# Minimum direct gaps across crystals of space group C2/m that contain oxygen

For this table we took 12 crystals of space group C2/m that contain oxygen and ran HSE06@PBE calculations in GPAW to get their minimum direct gaps. All the crystal structures had been relaxed beforehand with PBEsol, and those were the structures the calculations used. Unlike the other columns, the mean atomic mass needed no calculation, since the formula fixed it.

| crystal | minimum direct gap (eV) | mean atomic mass (u) |
|---|---|---|
| AlGaAg2O4 | 2.7 | 47.06 |
| Hf2GeSnO8 | 3.5 | 56.36 |
| HfSi2Ge4SnO16 | 4.0 | 37.49 |
| Sr2WO5 | 4.5 | 54.88 |
| In2Si2O7 | 4.8 | 36.16 |
| LuGaO3 | 4.9 | 58.54 |
| Rb2TeO3 | 5.0 | 57.76 |
| ZrGeO4 | 5.7 | 37.98 |
| Li2TaNbO6 | 5.8 | 38.37 |
| NbInO4 | 5.8 | 45.29 |
| Sr2HfSnO6 | 6.0 | 56.84 |
| Y2SiGeO7 | 6.3 | 35.50 |

The largest minimum direct gap in the table belonged to Y2SiGeO7 (6.3 eV), and the smallest minimum direct gap belonged to AlGaAg2O4 (2.7 eV). Knowing the minimum direct gap of a crystal in this set told us little about its mean atomic mass.